# Films that contain tungsten: work function and density of states near the Fermi level

Values: work function and density of states near the Fermi level of 8 films that contain tungsten, obtained from LDA calculations run in PySCF. Each structure was first relaxed with PBEsol.

| crystal | crystal structure | film | work function (eV) | DOS within 0.2 eV of the Fermi level (states/eV per atom) |
|---|---|---|---|---|
| W4Mo(100) | C2/m | 19.3 Å | 4.65 | 0.58 |
| WSi2(001) | I4/mmm | 7.8 Å | 4.72 | 0.62 |
| TaWSi4(110) | – | 9 Å, Ta at the surface | 4.58 | 0.64 |
| W2MoSi6(001) | Fmmm | 6.8 Å | 4.75 | 0.70 |
| WMo2(001) | – | 13 Å, Mo at the surface | 5.07 | 0.75 |
| W2Mo5(001) | – | 11 Å, W at the surface | 4.47 | 0.91 |
| WMo(110) | Cmme | 5.1 Å | 4.65 | 1.00 |
| RuWMo(001) | – | 13 Å, Ru at the surface | 5.03 | 1.14 |

These data show no clear trend of work function with density of states near the Fermi level. At the extremes of density of states near the Fermi level stand RuWMo(001) with 1.14 states/eV per atom and W4Mo(100) with 0.58 states/eV per atom. The 3 crystals that contain silicon have a mean density of states near the Fermi level of 0.65 states/eV per atom, the others one of 0.88 states/eV per atom.